Computed degree of spin polarisation near the Fermi level, net spin moment per atom and density of states near the Fermi level of selected crystals that contain lead

For 17 crystals that contain lead, the degree of spin polarisation near the Fermi level, net spin moment per atom and density of states near the Fermi level were calculated with GPAW 26.7.0 at the PBEsol level and are given in the table. The mean atomic mass is not a result of the calculations. It follows directly from the chemical formula.

```
crystal      structure  degree of spin polarisation (%)  net moment per atom (μB)  DOS within 0.2 eV of the Fermi level (states/eV per atom)  mean atomic mass (u)
Fe6SiPb           R-3m                             11.7                      1.37                                                        0.8                  71.3
FePb            P6/mmm                             24.7                      1.12                                                        0.8                 131.5
MnFePb4           I422                             29.8                      0.90                                                        0.7                 156.6
Co3Pb2            R-3m                             59.1                      0.75                                                        1.3                 118.2
TiMnZnPb          Pmm2                              3.8                      0.69                                                        0.8                  93.8
SrMn2PbO6        Fm-3m                             95.2                      0.60                                                        0.2                  50.1
FeGePb            Ima2                             22.3                      0.54                                                        0.6                 111.9
FeSiPb            Ima2                             20.8                      0.42                                                        0.5                  97.0
Ti2Fe4PbC         R-3m                             37.1                      0.40                                                        0.9                  67.3
CoPb3S4           Cmmm                             59.4                      0.34                                                        0.5                 101.1
V2SnPbH2          Pmm2                             31.6                      0.33                                                        0.9                  71.6
Li6FePb2         P-62m                             65.0                      0.27                                                        0.8                  56.9
RuPbO3          I4/mcm                             34.2                      0.25                                                        0.6                  71.3
Fe3Co3Pb2C2      P-4m2                             11.5                      0.24                                                        0.9                  78.3
RuSnPb2O6         C2/m                             92.0                      0.20                                                        0.4                  73.0
Ru3Pb2Se2         R-3m                             26.3                      0.16                                                        1.0                 125.1
LaRu3Pb2        P6/mmm                             13.5                      0.10                                                        1.1                 142.8
```

A clear trend of the net spin moment per atom with the density of states near the Fermi level is not found for these crystals.